We calculated the band gaps of 13 crystals of three elements. The method was mBJ, and the program was VASP 6.6.1. Structural relaxation was done separately, using PBEsol. The mean atomic mass is derived from the formula of each crystal. It is not an output of the calculations.

| crystal | structure | band gap (eV) | mean atomic mass (u) |
|---|---|---|---|
| GeSnO4 | Pmn2_1 | 2.8 | 42.56 |
| Na2ICl | P4/mmm | 6.6 | 52.08 |
| Ge5Sn2Te7 | C2/m | 0.0 | 106.70 |
| BiFeO3 | R3c | 2.3 | 62.56 |
| TiZnO3 | R-3 | 3.9 | 32.25 |
| GaAlP2 | P-4m2 | 2.4 | 39.66 |
| Pb4As2O | I4/mmm | 0.0 | 142.09 |
| AgNbO3 | P4/mbm | 1.0 | 49.75 |
| Sc3GaN4 | P-6m2 | 2.4 | 32.58 |
| Li2CO3 | C2/c | 7.6 | 12.31 |
| MnHgS2 | Cm | 1.6 | 79.91 |
| ZrHfO4 | I-4m2 | 5.1 | 55.62 |
| Sn2TeSe | R-3m | 0.0 | 111.00 |

Averaged over the 3 crystals that contain tin, the band gap is 0.9 eV. Averaged over the rest, it is 3.3 eV. There is an inverse tendency between mean atomic mass and band gap. Crystals with a higher mean atomic mass mostly show a smaller band gap. Compare Na2ICl with Sc3GaN4. The mean atomic mass is 52.08 u for Na2ICl and 32.58 u for Sc3GaN4. The band gap, however, is 6.6 eV for Na2ICl and 2.4 eV for Sc3GaN4, so that of Na2ICl is larger. Another exception is found for ZrHfO4 and GaAlP2. The mean atomic mass of ZrHfO4 is higher, at 55.62 u compared with 39.66 u for GaAlP2. Yet the band gap of ZrHfO4 is larger, at 5.1 eV compared with 2.4 eV.